**Crystals that contain indium: effective electron mass, minimum direct gap and effective hole mass**

For 9 crystals that contain indium, the effective electron mass, minimum direct gap and effective hole mass were calculated at the AM05 level using SIESTA. The results are collected in the following table. All structures had been relaxed with PBE before these calculations were made. The mean atomic mass is not a result of the calculations. It follows directly from the chemical formula.

```
crystal     structure  mean atomic mass (u)  electron mass (mₑ)  minimum direct gap (eV)  hole mass (mₑ)
Ba2NbInO6        Amm2                 57.84                2.37                      2.7           0.695
NbInGe2O6        Amm2                 44.90                0.81                      2.6           0.985
NbInSn2O6        Amm2                 54.11                0.77                      2.1           0.648
VInO4            Cmmm                 38.29                0.76                      0.5           2.036
LiInBr2        P4/mmm                 70.39                0.33                      1.6           0.764
YInN2          P4/nmm                 57.94                0.26                      0.7           0.709
Sc6InN7          Immm                 34.47                0.25                      0.4           0.384
AlGaInN3         P3m1                 42.26                0.14                      0.9           0.517
AlGa2In2N5     C222_1                 46.61                0.11                      0.8           0.282
```

A larger effective electron mass mostly goes with a larger minimum direct gap in this table. An exception: VInO4 has a larger effective electron mass than AlGaInN3 (0.76 mₑ and 0.14 mₑ), but the minimum direct gap of VInO4, 0.5 eV, is smaller than that of AlGaInN3, 0.9 eV. The 3 crystals that contain niobium have a mean effective electron mass of 1.32 mₑ. The others have a mean of 0.31 mₑ. The effective electron mass ranges from 0.11 mₑ for AlGa2In2N5 to 2.37 mₑ for Ba2NbInO6. NbInSn2O6 and VInO4 have nearly the same effective electron mass, 0.77 mₑ and 0.76 mₑ, but clearly different minimum direct gaps: 2.1 eV and 0.5 eV.